Effective electron mass, band gap and formation energy for a set of crystals that contain barium

We report the effective electron mass, band gap and formation energy of 9 crystals that contain barium, calculated at the mBEEF level with VASP. Mean atomic masses are taken from the chemical formulas rather than from the calculations.

```
crystal     structure  electron mass (mₑ)  band gap (eV)  mean atomic mass (u)  formation energy (eV/atom)
BaNa2SiTe4      I-42m                 0.4           1.78                    90                     -1.0221
Ba2AuN            R3m                 0.4           1.13                   121                     -0.7126
BaNa2SiSe4      I-42m                 0.5           3.05                    66                     -1.3380
BaSrPb2O6        Imm2                 0.5           0.39                    74                     -1.9167
Ba2MgS3         P-3m1                 0.5           2.79                    66                     -1.9983
BaNa2SiS4       I-42m                 0.5           3.69                    42                     -1.5341
Ba4ClF7            Pm                 0.6           6.89                    60                     -3.9678
BaSr5O6         P-62m                 0.8           3.57                    56                     -2.8622
BaSr2O3          Cmcm                 0.8           3.41                    60                     -2.8422
```

The effective electron mass and the formation energy broadly move in opposite directions: where the effective electron mass is larger, the formation energy is mostly lower. BaSr2O3 and Ba4ClF7 go against this trend: BaSr2O3 has the larger effective electron mass of the two (0.8 mₑ against 0.6 mₑ), yet its formation energy is higher (-2.8422 eV/atom against -3.9678 eV/atom).